Here are volume per atom and density for 14 crystals that contain nitrogen. None of these are measured. They were calculated with SevenNet-l3i5 in SevenNet. Unlike the other columns, the mean atomic mass is not computed. The formula gives it.

```
crystal,structure,volume per atom (Å³),density (g/cm³),mean atomic mass (u)
HfTi3N4,Pm-3m,10.2,7.7,47
VMoN2,P4/mmm,9.5,7.6,44
HfSi2N4,R3m,10.1,6.8,42
ScInN2,C2/m,12.4,6.3,47
Ga2InN3,I-4m2,13.1,6.2,49
ScIn3N4,Cm,15.7,5.9,56
Al2InN3,Immm,10.1,5.8,35
Sc3In5N8,Cmm2,15.5,5.5,51
ScAl2InN4,Imma,10.5,5.4,34
Sc2AlInN4,P2/m,11.3,5.3,36
ScAlGaN3,Cmcm,10.1,5.0,31
YSc2N3,P-3m1,12.6,4.8,37
CaTiN2,P-6m2,13.9,3.5,29
ScB3N4,Cm,8.5,3.3,17
```

Compare mean atomic mass and density. In most cases, the crystal with the higher mean atomic mass also has the higher density. Sc3In5N8 and HfSi2N4 are one exception. The mean atomic mass of Sc3In5N8 is higher (51 u against 42 u). But its density is lower (5.5 g/cm³ against 6.8 g/cm³). Sc3In5N8 has the heavier atoms, yet it is the less dense of the two. Its atoms simply need more room, with 15.5 Å³ each against 10.1 Å³ in HfSi2N4. Since density is mean atomic mass over volume per atom, nothing else is needed to explain it. ScIn3N4 versus VMoN2 is likewise an exception. Mean atomic mass: 56 u for ScIn3N4, 44 u for VMoN2. So ScIn3N4 has the higher mean atomic mass. Density: 5.9 g/cm³ for ScIn3N4, 7.6 g/cm³ for VMoN2. So its density is lower. Density is mean atomic mass divided by volume per atom. ScIn3N4 has the heavier atoms, but also the larger volume per atom: 15.7 Å³ against 9.5 Å³ for VMoN2. The volume wins, and ScIn3N4 is less dense.